Data brief: ionisation energy, band gap and surface energy of films that contain oxygen

For 10 films that contain oxygen, the ionisation energy, band gap and surface energy were calculated with PBEsol using SIESTA. The results are tabulated below.

```
crystal        crystal structure    film  ionisation energy (eV)  band gap (eV)  surface energy (J/m²)
NaAgO(110)                I4/mmm  13.2 Å                     3.8          1.479                   0.42
Nb2SeCO2(100)               P2_1   5.4 Å                     5.2          0.955                   0.83
GaInO3(10-10)           P6_3/mmc   5.7 Å                     6.3          1.205                   0.97
Lu2O3(0001)                P-3m1   5.6 Å                     6.4          3.302                   0.99
Al2O3(100)                  C2/m  22.9 Å                     6.9          4.279                   1.00
ZrTiO4(010)                   Pc   9.9 Å                     7.4          3.564                   1.08
SiGeO4(001)                 P2_1  14.1 Å                     8.0          2.889                   1.58
LiAlO2(001)             P4_12_12   6.3 Å                     6.4          3.867                   1.85
Mg2SiO4(010)                Pbam   8.8 Å                     5.8          3.686                   2.00
SiO2(001)               P4_12_12   7.0 Å                     8.2          3.664                   2.12
```

Of all entries, Al2O3(100) gave the largest band gap (4.279 eV) and Nb2SeCO2(100) the smallest (0.955 eV). Crystals with a larger band gap mostly had a higher surface energy as well. An exception appeared between Al2O3(100) and SiO2(001). The band gap was 4.279 eV for Al2O3(100) and 3.664 eV for SiO2(001), but the surface energy was 1.00 J/m² and 2.12 J/m², so the surface energy of Al2O3(100) was lower.